# Mean nearest-neighbour distance, minimum direct gap and electron affinity across a set of films with (110) faces that contain nitrogen

For this report, 9 films with (110) faces that contain nitrogen were studied. Their mean nearest-neighbour distance, minimum direct gap and electron affinity, as calculated with PBE in VASP, are shown in the table.

| crystal | crystal structure | film | mean nearest-neighbour distance (Å) | minimum direct gap (eV) | electron affinity (eV) |
|---|---|---|---|---|---|
| Al2B5N7(110) | – | 9 Å, Al at the surface | 1.5972 | 0.167 | 2.622 |
| InN(110) | zinc blende | 10.7 Å | 2.1455 | 0.428 | 4.793 |
| YSc2GaIn2N6(110) | – | 10 Å, Ga at the surface | 2.1602 | 0.455 | 4.120 |
| ScN(110) | rock salt | 12.8 Å | 2.1513 | 0.683 | 3.114 |
| InAlN2(110) | I-42d | 8.4 Å | 1.9290 | 0.920 | 4.360 |
| Sc4InN5(110) | I4/mmm | 6.8 Å | 2.2136 | 1.015 | 2.804 |
| Ga3B2N5(110) | – | 8 Å, B at the surface | 1.7213 | 1.379 | 5.031 |
| AlN(110) | zinc blende | 6.2 Å | 1.8318 | 2.674 | 3.271 |
| LaTaN2F2(110) | Cmc2_1 | 3.7 Å | 2.0417 | 2.817 | 2.898 |

The largest mean nearest-neighbour distance is found for Sc4InN5(110) and the smallest for Al2B5N7(110), with values of 2.2136 Å and 1.5972 Å. The electron affinity and the mean nearest-neighbour distance do not seem to be related in any clear way for these crystals.